The data set covers 12 films that contain aluminium. For each of them it gives the electron affinity, band gap and ionisation energy, calculated with PBEsol using Quantum ESPRESSO.

```
crystal              crystal structure                    film  electron affinity (eV)  band gap (eV)  ionisation energy (eV)
ScAl2Ga3N6(10-10)                 P31m                   4.8 Å                    4.03            1.7                     5.8
Al3Ga2Sb2As3(11-20)                R3m                   8.3 Å                    4.21            0.8                     5.0
AlGaO3(10-11)                      R-3                   8.1 Å                    4.50            2.8                     7.3
Al3AsP2(010)                      Imm2                  11.8 Å                    4.56            1.0                     5.5
AlGaSi2O7(001)                       –  9 Å, Ga at the surface                    2.75            4.1                     6.8
AlInO3(11-20)                      R3c                   7.7 Å                    4.83            1.8                     6.6
AlH3(11-20)                       R-3c                   6.6 Å                    4.02            2.2                     6.2
AlGaIn4N6(010)                      Cm                  15.3 Å                    4.62            0.7                     5.3
Al2GaIn2P5(010)                     Cm                   6.0 Å                    4.95            0.5                     5.5
Al6SbAsP4(010)                      Cm                  17.9 Å                    4.58            0.5                     5.1
TaAlO4(010)                       C2/c                   5.0 Å                    3.67            3.1                     6.8
Al2Ga2P3Cl3(100)                    C2                  15.4 Å                    4.39            1.2                     5.6
```

Of all entries, Al2GaIn2P5(010) has the largest electron affinity (4.95 eV) and AlGaSi2O7(001) the smallest (2.75 eV). Across the table, a smaller band gap is mostly found in crystals whose electron affinity is larger.

Not every pair follows this. AlInO3(11-20) has a larger electron affinity than Al3Ga2Sb2As3(11-20), 4.83 eV against 4.21 eV, yet its band gap is larger: 1.8 eV against 0.8 eV. Similar electron affinity (4.50 eV for AlGaO3(10-11), 4.56 eV for Al3AsP2(010)) goes here with a clearly different band gap (2.8 eV and 1.0 eV). The 3 crystals that contain indium have a mean electron affinity of 4.80 eV. For the others, the mean is 4.08 eV.